The table lists the elastic constant C13 and elastic constant C11 of 13 crystals of three elements, calculated with MACE-MPA-0 in MACE.

```
crystal	C13 (GPa)	C11 (GPa)
SrCaO2 (R-3m)	50	172.93
Li2ZrN2 (P-3m1)	66	330.88
ScV4N5 (P4/mmm)	87	68.15
Ti2SiGe (P4/mmm)	126	199.14
Fe5Rh4Ir (P4/m)	187	288.52
SrSi2Pb2 (P-3m1)	30	57.15
WMo3N4 (P-6m2)	249	693.79
TiMn3O6 (R3)	105	263.31
Mg4As2Se (P4/mmm)	25	92.29
In2CdSe4 (I-4)	22	35.33
HgSnSe2 (R-3m)	44	69.98
Cr2Fe2C (P4/mmm)	87	358.02
CaMg4Ta (P-6m2)	22	75.32
```

In general, the elastic constant C11 rises with the elastic constant C13, although not in every case. Counter to this tendency, the elastic constant C11 of ScV4N5 (68.15 GPa) is lower than that of Mg4As2Se (92.29 GPa), even though the elastic constant C13 of ScV4N5 is higher (87 GPa vs 25 GPa). The comparison of Ti2SiGe with Li2ZrN2 gives another counterexample. Although Ti2SiGe has the higher elastic constant C13 of the two (126 GPa against 66 GPa), its elastic constant C11 is lower than that of Li2ZrN2, at 199.14 GPa against 330.88 GPa. Averaged over the 3 crystals that contain selenium, the elastic constant C13 is 30 GPa, compared with 101 GPa for the rest.